# The mean nearest-neighbour distance and lattice thermal conductivity at 300 K of crystals that contain barium

For 8 crystals that contain barium, the mean nearest-neighbour distance and lattice thermal conductivity at 300 K were calculated with PET-OMAD-S+D3(BJ) using UPET, and the results are collected in the following table.

```
crystal	structure	mean nearest-neighbour distance (Å)	lattice thermal conductivity at 300 K (W/(m K))
BaCl2	fluorite	3.102	3
BaClF	P4/nmm	2.782	4
Ba2ZnWO6	Fm-3m	2.125	5
BaO	P6_3/mmc	2.573	6
BaMg2Sb2	P-3m1	2.959	7
BaF2	fluorite	2.649	7
Ba2MgWO6	Fm-3m	2.125	7
BaTe	rock salt	3.419	9
```

Here the lattice thermal conductivity at 300 K varies without any evident dependence on the mean nearest-neighbour distance.